**Computed shear modulus, Debye temperature and minimum optical phonon frequency for crystals that contain cobalt**

This table lists the shear modulus, Debye temperature and minimum optical phonon frequency of 12 crystals that contain cobalt, calculated with SevenNet-l3i5 in SevenNet.

| crystal | structure | shear modulus (GPa) | elastic Debye temperature (K) | min. optical phonon at Γ (cm⁻¹) |
|---|---|---|---|---|
| Mn3Fe9Co4 | Pmmm | 62.5 | 409.10 | −50.45 |
| Al2CoNi | Cm | 63.6 | 479.05 | 158.18 |
| MnCoCu3Pd3 | Pmm2 | 44.0 | 301.78 | 79.81 |
| Li11Co2 | I-43m | 14.3 | 399.89 | 88.79 |
| CoPtSi | P6_3/mmc | 54.2 | 303.27 | −122.82 |
| CdCoO3 | C2/c | 16.6 | 243.01 | 45.73 |
| CoCuPt | P3m1 | 68.9 | 321.95 | 74.70 |
| MnCoB2 | Amm2 | 109.7 | 658.27 | 190.10 |
| Ti3Co8W | R3m | 75.2 | 417.62 | 29.99 |
| CoIrSiGe | P2_1 | 45.6 | 289.05 | 89.10 |
| TiTaAl5Co | P4/mmm | 26.9 | 293.73 | −36.00 |
| Co3IrSi3Ge | R3 | 59.4 | 372.90 | 87.61 |

The highest Debye temperature in the table belongs to MnCoB2, at 658.27 K, and the lowest Debye temperature belongs to CdCoO3, at 243.01 K. The Debye temperature and the shear modulus mostly move together, so a higher Debye temperature usually means a higher shear modulus. Li11Co2 doesn't follow this tendency: its Debye temperature is higher than that of CoIrSiGe (399.89 K against 289.05 K), yet its shear modulus is lower (14.3 GPa against 45.6 GPa). The 3 crystals that contain manganese have a mean Debye temperature of 456.38 K, the others one of 346.72 K.

The table uses negative numbers for imaginary frequencies. If one appears, the structure as shown is not a stable one.